This table covers 17 gallium-doped crystals. Their distance to the site's neighbours, change in volume per atom and maximum atomic spin moment were obtained from calculations with PBEsol in VASP.

| crystal | crystal structure | defect | mean distance to neighbours (Å) | change in volume (%) | max. spin moment of an atom (μB) |
|---|---|---|---|---|---|
| ZnSiO3 | R3m | Ga-doped, cell of 35 atoms | 2.00 | -0.70 | 0.0 |
| HfGe5N8 | I-4 | Ga-doped, cell of 28 atoms | 1.96 | 0.72 | 0.1 |
| MgCdSn2O6 | R3 | Ga-doped, cell of 40 atoms | 2.03 | -1.40 | 0.1 |
| KAlGeO4 | P31c | Ga-doped, cell of 42 atoms | 1.83 | 0.85 | 0.1 |
| Mg3MoN4 | Pmn2_1 | Ga-doped, cell of 32 atoms | 1.99 | -0.31 | 0.2 |
| Sr2SiCN4 | C2/m | Ga-doped, cell of 32 atoms | 1.73 | 1.44 | 0.2 |
| CaMgS2 | R-3m | Ga-doped, cell of 28 atoms | 2.66 | 0.52 | 0.3 |
| Al2CoNi3 | P4mm | Ga-doped, cell of 24 atoms | 2.43 | 0.09 | 0.6 |
| Cs2NiO2 | I4/mmm | Ga-doped, cell of 25 atoms | 1.69 | 0.45 | 1.1 |
| MnO2 | P4_2/mnm | Ga-doped, cell of 24 atoms | 1.94 | 1.24 | 2.4 |
| CsRbMnF6 | F-43m | Ga-doped, cell of 36 atoms | 1.91 | 0.95 | 2.4 |
| FeCo2Ni | P4/mmm | Ga-doped, cell of 32 atoms | 2.49 | 0.37 | 2.6 |
| MgMnO3 | R-3 | Ga-doped, cell of 40 atoms | 2.03 | -0.10 | 2.8 |
| SrFeO2 | P4/mmm | Ga-doped, cell of 32 atoms | 1.97 | 1.02 | 3.0 |
| MnPt3 | Cu3Au type | Ga-doped, cell of 32 atoms | 2.75 | 0.12 | 3.7 |
| MnPtSb | half-Heusler | Ga-doped, cell of 24 atoms | 2.60 | -2.00 | 3.8 |
| MnFeC2O6 | R-3 | Ga-doped, cell of 40 atoms | 1.77 | 2.51 | 4.5 |

Knowing the distance to the site's neighbours of one of these crystals gives little indication of its maximum atomic spin moment. The distance to the site's neighbours hardly distinguishes Ga-doped HfGe5N8 from Ga-doped SrFeO2, at 1.96 Å and 1.97 Å, whereas the maximum atomic spin moment differs clearly: 0.1 μB against 3.0 μB. A mean maximum atomic spin moment of 3.3 μB applies to the 6 crystals that contain manganese, while the rest average 0.8 μB.